Here we collect 9 sheets that contain selenium together with their mean nearest-neighbour distance, energy above the bulk and layer spacing. Every value was calculated with vdW-DF-C09, using SIESTA.

```
crystal         form  mean nearest-neighbour distance (Å)  energy above the bulk (J/m²)  layer spacing (Å)
GaSbTeSe2   2 layers                               2.6183                         0.195            10.5676
Sb2Te2Se    2 layers                               2.9831                         0.499             9.9028
InSbSe3     2 layers                               2.7810                         0.445             9.3318
Mo2Te3Se    2 layers                               2.6476                         0.478             6.8956
ZrHf2Se6    2 layers                               2.6693                         0.427             6.0709
TaSeS       4 layers                               2.5143                         0.555             6.0552
ZrHf2Se3S3  2 layers                               2.5779                         0.445             5.9338
ZrSeS       3 layers                               2.6008                         0.463             5.8921
PtSe2       3 layers                               2.5406                         0.512             5.1801
```

- The mean nearest-neighbour distance ranges from 2.5143 Å for TaSeS up to 2.9831 Å for Sb2Te2Se.
- On the whole, the layer spacing is larger where the mean nearest-neighbour distance is larger, although this is a tendency and not a strict rule.
- InSbSe3 and GaSbTeSe2 go against this. Although InSbSe3 has the larger mean nearest-neighbour distance of the two (2.7810 Å and 2.6183 Å), its layer spacing of 9.3318 Å is smaller than the 10.5676 Å of GaSbTeSe2.
- Compare also ZrSeS with TaSeS: with 2.6008 Å against 2.5143 Å, the mean nearest-neighbour distance of ZrSeS is larger, and still the layer spacing of ZrSeS is smaller, at 5.8921 Å against 6.0552 Å for TaSeS.
- Although GaSbTeSe2 and ZrSeS are nearly equal in mean nearest-neighbour distance, at 2.6183 Å and 2.6008 Å, they differ clearly in layer spacing, at 10.5676 Å and 5.8921 Å.